### Log entry, point defects in crystals that contain zirconium: defect formation energy and maximum shift of a host atom

Below are calculated defect formation energy and maximum shift of a host atom for 7 point defects in crystals that contain zirconium. The method throughout is LDA, and the code is Quantum ESPRESSO 7.5.

| crystal | crystal structure | defect | defect formation energy (eV) | max. shift of a host atom (Å) |
|---|---|---|---|---|
| ZrAs | rock salt | Zr interstitial, cell of 33 atoms | 5.77 | 0.431 |
| ZrO2 | P4_2/nmc | Li interstitial, cell of 25 atoms | 1.55 | 0.235 |
| ZrHf3O8 | P-4m2 | F interstitial, cell of 49 atoms | 0.34 | 0.230 |
| ZrNi5 | F-43m | Zr-on-Ni antisite (16-fold site), cell of 24 atoms | -1.64 | 0.151 |
| Zr3HfO8 | Pmm2 | O vacancy (site 1 of 6), cell of 23 atoms | 6.44 | 0.142 |
| SrZrN2 | R-3m | Sr vacancy, cell of 27 atoms | 4.80 | 0.107 |
| ZrTiN2 | P4/mmm | Zr-on-Ti antisite, cell of 32 atoms | -0.24 | 0.055 |

Of all the entries, the Zr interstitial in ZrAs has the largest maximum shift of a host atom, at 0.431 Å, and the Zr-on-Ti antisite in ZrTiN2 has the smallest, at 0.055 Å. As far as this table goes, the defect formation energy and the maximum shift of a host atom are not related in any obvious way.

The defect energies refer to neutral defects, with atoms exchanged with the pure elements.